For 11 crystals that contain rhodium, the table lists formation energy, density and mean nearest-neighbour distance. These are calculated values, obtained with PBEsol in the unnamed code. I worked out the mean atomic mass from each formula, so it isn't a product of the calculations.

| crystal | structure | formation energy (eV/atom) | density (g/cm³) | mean atomic mass (u) | mean nearest-neighbour distance (Å) |
|---|---|---|---|---|---|
| Sr4NbRhO8 | C2/m | -2.5979 | 5.75 | 48.2 | 2.111 |
| Al10Co3PtRh | Pm | -0.5092 | 5.30 | 49.6 | 2.439 |
| Co5RhMo2 | Amm2 | -0.1077 | 10.55 | 73.7 | 2.486 |
| AlGaCu2Rh2Ru2 | P4mm | -0.1815 | 10.17 | 79.0 | 2.540 |
| NbAl5Rh4 | P4/mmm | -0.9301 | 7.71 | 63.9 | 2.592 |
| SrRhGe3 | I4mm | -0.6331 | 6.88 | 81.7 | 2.594 |
| CuRhMo2 | P4mm | 0.1269 | 10.61 | 89.6 | 2.609 |
| Ti3Rh2Mo | P4/mmm | -0.6142 | 8.38 | 74.2 | 2.646 |
| RhW | P4/mmm | -0.1869 | 16.48 | 143.4 | 2.725 |
| Pt5Rh3 | I4/mmm | -0.0109 | 18.44 | 160.5 | 2.733 |
| NaLuRhSb | P4_222 | -0.3791 | 8.61 | 105.7 | 2.879 |

NaLuRhSb has the largest mean nearest-neighbour distance in the table, at 2.879 Å, and Sr4NbRhO8 the smallest, at 2.111 Å. There is a general tendency for the mean atomic mass to be higher where the mean nearest-neighbour distance is larger. There are exceptions, such as Ti3Rh2Mo compared with SrRhGe3. The mean nearest-neighbour distance is larger for Ti3Rh2Mo, at 2.646 Å rather than 2.594 Å, and yet the mean atomic mass is lower, at 74.2 u rather than 81.7 u.